## Table of lattice parameter a and density for crystals with the rock-salt structure

The table below lists the lattice parameter a and density of 12 crystals with the rock-salt structure, calculated with PET-OMat-S in UPET 0.3.1. The mean atomic mass is not a result of the calculations. It follows directly from the formula.

| crystal | a (Å) | mean atomic mass (u) | density (g/cm³) |
|---|---|---|---|
| GdC | 5.14 | 85 | 8.303 |
| FeTe | 5.44 | 92 | 7.573 |
| GaSe | 5.55 | 74 | 5.791 |
| TbS | 5.55 | 95 | 7.431 |
| HoSe | 5.73 | 122 | 8.614 |
| AgBr | 5.84 | 94 | 6.266 |
| AsTe | 5.93 | 101 | 6.464 |
| GdSb | 6.28 | 140 | 7.481 |
| KS | 6.50 | 36 | 1.720 |
| RbBr | 7.02 | 83 | 3.173 |
| CsBr | 7.40 | 106 | 3.492 |
| CsI | 7.86 | 130 | 3.552 |

As a rule, the lattice parameter a tends to be smaller where the density is higher. An example that does not fit is GdSb, whose density (7.481 g/cm³) is higher than that of GaSe (5.791 g/cm³), although its lattice parameter a (6.28 Å) is larger than that of GaSe (5.55 Å). Splitting the table helps here: 3 crystals contain bromine, with a mean lattice parameter a of 6.75 Å, while the other crystals average 6.00 Å.